Surface energy and mean nearest-neighbour distance calculated for films with (110) faces

Calculated values of the surface energy and mean nearest-neighbour distance for 7 films with (110) faces are summarized below. The calculations used EAM as implemented in LAMMPS 22 Jul 2025.

| crystal | crystal structure | film | surface energy (J/m²) | mean nearest-neighbour distance (Å) |
|---|---|---|---|---|
| Zr2Cu(110) | I4/mmm | 6.8 Å | 1.3 | 2.787 |
| AuW(110) | CsCl type | 4.5 Å | 1.0 | 2.756 |
| ZrNi(110) | Cmcm | 9.4 Å | 2.4 | 2.588 |
| TiAl(110) | P4/mmm | 10.0 Å | 1.2 | 2.807 |
| W(110) | bcc | 11.3 Å | 2.3 | 2.684 |
| Co(110) | fcc | 15.0 Å | 2.6 | 2.463 |
| AlCu(110) | P4/mmm | 5.9 Å | 1.4 | 2.562 |

The surface energy and the mean nearest-neighbour distance broadly move in opposite directions: a higher surface energy usually goes with a smaller mean nearest-neighbour distance. An example that departs from the trend is Zr2Cu(110). Its surface energy of 1.3 J/m² lies above the 1.0 J/m² of AuW(110), yet its mean nearest-neighbour distance is larger: 2.787 Å against 2.756 Å. The mean nearest-neighbour distance ranges from 2.463 Å for Co(110) to 2.807 Å for TiAl(110).